### Calculated mean nearest-neighbour distance and lattice parameter c of crystals with the rutile structure

For 9 crystals with the rutile structure, the mean nearest-neighbour distance and lattice parameter c were computed with vdW-DF-C09, using SIESTA 5.4.2. The results are given in the table.

\begin{tabular}{lrr}
\hline
crystal & mean nearest-neighbour distance (Å) & c (Å) \\
\hline
SrBr2 & 2.967 & 4.706 \\
MnBr2 & 2.626 & 3.913 \\
SnO2 & 2.089 & 3.275 \\
MgF2 & 1.988 & 3.100 \\
IrO2 & 1.956 & 3.174 \\
OsO2 & 1.949 & 3.202 \\
RhO2 & 1.945 & 3.103 \\
GeO2 & 1.903 & 2.925 \\
SiO2 & 1.778 & 2.706 \\
\hline
\end{tabular}

The lattice parameter c is largest for SrBr2 (4.706 Å) and smallest for SiO2 (2.706 Å). The lattice parameter c and the mean nearest-neighbour distance tend to go together in this table: a larger lattice parameter c usually comes with a larger mean nearest-neighbour distance. Compare OsO2 with MgF2. Although OsO2 has the larger lattice parameter c (3.202 Å versus 3.100 Å), its mean nearest-neighbour distance of 1.949 Å is smaller than the 1.988 Å of MgF2.